This table covers 8 crystals of space group C2/m. For each of them it gives the net spin moment per atom and Fermi velocity. The values come from r2SCAN calculations run in VASP. Before these calculations, all structures were relaxed with PBEsol.

```
crystal,net moment per atom (μB),mean Fermi velocity (×10⁵ m/s)
Ni2PdPt,0.561,4.5
NiPd,0.575,3.0
CoCuAu2,0.497,4.9
CoRh,1.427,3.3
CoPd,1.161,3.5
MnFe2Co,2.515,2.7
CoNi2Cu,0.749,3.2
Mn2CoIr,1.761,2.6
```

The highest Fermi velocity in the table belongs to CoCuAu2, with 4.9 ×10⁵ m/s. The lowest belongs to Mn2CoIr, with 2.6 ×10⁵ m/s. In most pairs of crystals, the one with the higher Fermi velocity has the smaller net spin moment per atom. An exception appears with CoRh and NiPd. With 3.3 ×10⁵ m/s, CoRh has the higher Fermi velocity, while NiPd has 3.0 ×10⁵ m/s. The net spin moment per atom of CoRh, 1.427 μB, is larger than the 0.575 μB of NiPd.